Table of Debye temperature and estimated Vickers hardness across crystals of space group Pm

This memo covers 14 crystals of space group Pm. Their Debye temperature and estimated Vickers hardness come from PET-MAD-S 1.6 calculations run in UPET and are given in the table that follows.

| crystal | elastic Debye temperature (K) | estimated Vickers hardness (GPa) |
|---|---|---|
| AlIn4SbAsP3 | 269.4 | 4.3 |
| In8Sb3As5 | 211.8 | 3.4 |
| Ga4In4Sb7As | 220.9 | 3.7 |
| Si10GeSn | 480.1 | 7.5 |
| In2AsP | 252.7 | 4.0 |
| GaIn3SbP3 | 272.2 | 4.4 |
| Al2GaInSbAsP2 | 322.3 | 5.1 |
| Ga6Sb3As2P | 296.3 | 5.5 |
| Al5InAs6 | 345.9 | 5.5 |
| Al4GaInN6 | 723.7 | 16.7 |
| In6SbAs5 | 218.4 | 3.5 |
| Al2In2SbAs3 | 271.0 | 4.4 |
| Al2GaIn5Sb2As6 | 252.8 | 4.2 |
| Ge2SnN4 | 450.9 | 8.8 |

Sorting by Debye temperature and by estimated Vickers hardness gives broadly similar orders, since crystals with a higher Debye temperature tend to have a higher estimated Vickers hardness. A counterexample: Si10GeSn (Debye temperature 480.1 K, estimated Vickers hardness 7.5 GPa) and Ge2SnN4 (Debye temperature 450.9 K, estimated Vickers hardness 8.8 GPa). The Debye temperature of Si10GeSn is higher, yet its estimated Vickers hardness is lower. The estimated Vickers hardness spans a range from 3.4 GPa for In8Sb3As5 up to 16.7 GPa for Al4GaInN6.